This table collects the density and volume per atom of 14 elemental crystals. Each value was calculated in VASP 6.6.1 with PBE.

```
crystal,density (g/cm³),volume per atom (Å³)
K (C2/m),0.9,75.29
Cl (C2/m),1.7,35.04
Cs (Fmmm),1.9,117.47
B (Cccm),2.2,8.01
P (I4/mcm),2.5,20.70
C (P4_232),2.7,7.35
P (P6_522),3.1,16.68
Ge (P42_12),4.6,26.31
Zn (Cmmm),6.0,18.02
Ga (C2/m),6.0,19.16
Sb (P4_332),6.1,33.39
Te (P4/mmm),6.5,32.76
Sb (Cmme),6.8,29.74
Tl (P4_2/mcm),10.7,31.65
```

Among these crystals, Tl has the highest density, at 10.7 g/cm³, and K the lowest, at 0.9 g/cm³. Knowing the volume per atom of a crystal in this table gives no clear indication of its density. The mean atomic mass in u, divided by the volume per atom in Å³ and multiplied by 1.6605, gives the density in g/cm³.